**Calculated values of density and mean nearest-neighbour distance for crystals of the CsCl type**

The table below lists the density and mean nearest-neighbour distance of 9 crystals of the CsCl type. All values were calculated with PET-OMat-S in UPET 0.3.1.

```
crystal,density (g/cm³),mean nearest-neighbour distance (Å)
RbI,3.9,3.89
InBi,9.0,3.38
YBi,8.4,3.37
CsH,3.9,3.34
DyMg,5.7,3.27
LuCd,9.6,3.18
AgPt,15.1,2.79
AgW,14.6,2.78
CuPd,10.4,2.61
```

Among these crystals, RbI reaches the largest mean nearest-neighbour distance. The crystal with the smallest mean nearest-neighbour distance is CuPd. Crystals with a larger mean nearest-neighbour distance tend to have a lower density. Compare InBi with CsH. The mean nearest-neighbour distance is 3.38 Å for InBi and 3.34 Å for CsH. The density, however, is 9.0 g/cm³ for InBi and 3.9 g/cm³ for CsH, so it is higher for InBi. YBi and CsH have nearly the same mean nearest-neighbour distance, 3.37 Å and 3.34 Å. Their densities differ clearly, at 8.4 g/cm³ and 3.9 g/cm³.